**Results on electron affinity and surface energy for films with (10-10) faces that contain oxygen**

For 8 films with (10-10) faces that contain oxygen, the electron affinity and surface energy have been calculated with PBEsol, using GPAW. The results are collected in the table below.

```
crystal           crystal structure    film  electron affinity (eV)  surface energy (J/m²)
ScAl2InO6(10-10)              P-3m1  11.2 Å                   3.869                    1.2
CaMgO2(10-10)                  R-3m   5.5 Å                   2.271                    1.9
HfSiO4(10-10)                P6_3mc   5.1 Å                   3.090                    0.4
ZnO(10-10)                 wurtzite   8.4 Å                   4.865                    1.0
SnO2(10-10)                  P3_121  10.6 Å                   6.376                    0.1
BaSr2O3(10-10)                P-3m1   6.4 Å                   1.149                    1.3
MgZn5O6(10-10)                 P31m  14.6 Å                   4.896                    1.1
RhAgO2(10-10)              P6_3/mmc  13.2 Å                   4.627                    1.1
```

The electron affinity ranges from 1.149 eV for BaSr2O3(10-10) to 6.376 eV for SnO2(10-10). On the whole, electron affinity and surface energy move in opposite directions across the table, although individual crystals depart from this. MgZn5O6(10-10) and HfSiO4(10-10) form an exception: the larger electron affinity belongs to MgZn5O6(10-10) (4.896 eV, compared with 3.090 eV), whereas its surface energy (1.1 J/m²) is higher than that of HfSiO4(10-10) (0.4 J/m²).